Each row of the table is one of 9 crystals of space group P4/nmm. The lattice parameter a and formation energy are given for each. The calculations used vdW-DF-C09 and were run in SIESTA 5.4.2.

| crystal | a (Å) | formation energy (eV/atom) |
|---|---|---|
| SrPbF4 | 4.49 | -3.259 |
| YIO | 3.91 | -3.167 |
| WO3 | 5.34 | -2.315 |
| LaCuSeO | 4.05 | -2.125 |
| SrPbCl4 | 5.34 | -2.040 |
| BaSnO2 | 4.40 | -1.948 |
| SnPbO2 | 3.95 | -1.295 |
| LaCoNiGe2 | 4.13 | -0.630 |
| SrPbH4 | 4.25 | -0.254 |

In this table, knowing the formation energy of a crystal tells you little about its lattice parameter a. The two are not clearly linked. For SrPbH4 the formation energy is -0.254 eV/atom. No crystal in the table goes above that. For SrPbF4 it is -3.259 eV/atom, and none goes below.